**Computed shear modulus, transverse speed of sound, longitudinal speed of sound and density for crystals that contain palladium**

We collect here the shear modulus, transverse speed of sound, longitudinal speed of sound and density of 9 crystals that contain palladium. MEAM calculations in LAMMPS 22 Jul 2025 provide every value.

| crystal | structure | shear modulus (GPa) | transverse speed of sound (km/s) | longitudinal speed of sound (km/s) | density (g/cm³) |
|---|---|---|---|---|---|
| Co5Pd | P4/mmm | 101.53 | 3.275 | 6.09 | 9.47 |
| Co5Pd3 | P-6m2 | 74.81 | 2.720 | 5.52 | 10.11 |
| NiPd | WC type | 66.52 | 2.532 | 5.14 | 10.38 |
| FePd | WC type | 44.55 | 2.125 | 4.84 | 9.87 |
| Ni3Pd | P6_3/mmc | 77.66 | 2.828 | 5.47 | 9.71 |
| Ni3Pd | Cmmm | 77.31 | 2.830 | 5.48 | 9.65 |
| Ni5Pd | C2/m | 79.85 | 2.905 | 5.57 | 9.46 |
| NiPd | P4/nmm | 65.57 | 2.490 | 5.10 | 10.58 |
| NiPd | P4/mmm | 66.09 | 2.515 | 5.14 | 10.45 |

Crystals with a higher density tend to have a lower transverse speed of sound. Compare NiPd (WC type) with FePd: the density of NiPd (WC type), 10.38 g/cm³, exceeds that of FePd, 9.87 g/cm³, yet the transverse speed of sound of NiPd (WC type), 2.532 km/s, is higher than the 2.125 km/s of FePd.